Point defects in crystals that contain silicon and their maximum gap near the Fermi level and maximum atomic spin moment

The maximum gap near the Fermi level and maximum atomic spin moment in this table came from PBE+D3(BJ) calculations run in Quantum ESPRESSO, one for each of the 8 point defects in crystals that contain silicon. The structures we used had already been relaxed with PBE, a different method from the one used here.

```
crystal   crystal structure                        defect  max. gap near the Fermi level (eV)  max. spin moment of an atom (μB)
SiO2                     C2     N-doped, cell of 24 atoms                               3.750                             0.513
Si2GeN4               I-42d  Si vacancy, cell of 27 atoms                               2.265                             0.457
Si5GeN8                  Pm                       12.5% O                               1.541                             0.193
SiC                  P6_3mc                      16.7% Sb                               0.536                             0.405
Si3Ge3N8                 R3     C-doped, cell of 28 atoms                               1.407                             0.424
Si3N4                P6_3/m     C-doped, cell of 42 atoms                               2.660                             0.384
SiGeO4                  I-4    Sb-doped, cell of 30 atoms                               2.399                             0.125
SiS2                  I-42d                        25% As                               1.314                             0.306
```

Put side by side, maximum atomic spin moment and maximum gap near the Fermi level showed no clear relation for these crystals.